# Crystals of space group P-4m2 that contain antimony compared by band gap, lattice parameter a and effective hole mass

Below are band gap, lattice parameter a and effective hole mass of 7 crystals of space group P-4m2 that contain antimony. None of the values is measured. They were computed in Quantum ESPRESSO with PBEsol.

| crystal | band gap (eV) | a (Å) | hole mass (mₑ) |
|---|---|---|---|
| Al2SbP | 0.548 | 4.0996 | 0.234 |
| Al3GaSb2As2 | 0.762 | 4.1862 | 0.153 |
| Al2Ga2Sb3P | 0.435 | 4.2118 | 0.131 |
| Al2Ga2Sb3As | 0.461 | 4.2566 | 0.104 |
| Al4Sb3As | 0.836 | 4.2743 | 0.182 |
| Al3GaSb4 | 0.797 | 4.3483 | 0.138 |
| Al3InSb4 | 0.914 | 4.4178 | 0.137 |

At the top of the band gap range is Al3InSb4, with 0.914 eV. At the bottom is Al2Ga2Sb3P, with 0.435 eV. The trend is positive. A larger lattice parameter a usually comes with a larger band gap.

Not every pair fits. For Al2Ga2Sb3P, the lattice parameter a is 4.2118 Å, larger than the 4.0996 Å of Al2SbP. Its band gap of 0.435 eV is smaller than the 0.548 eV of Al2SbP. The tendency also breaks for Al2Ga2Sb3As and Al3GaSb2As2. Al2Ga2Sb3As leads in lattice parameter a with 4.2566 Å to 4.1862 Å. Its band gap of 0.461 eV is nonetheless smaller than the 0.762 eV found for Al3GaSb2As2.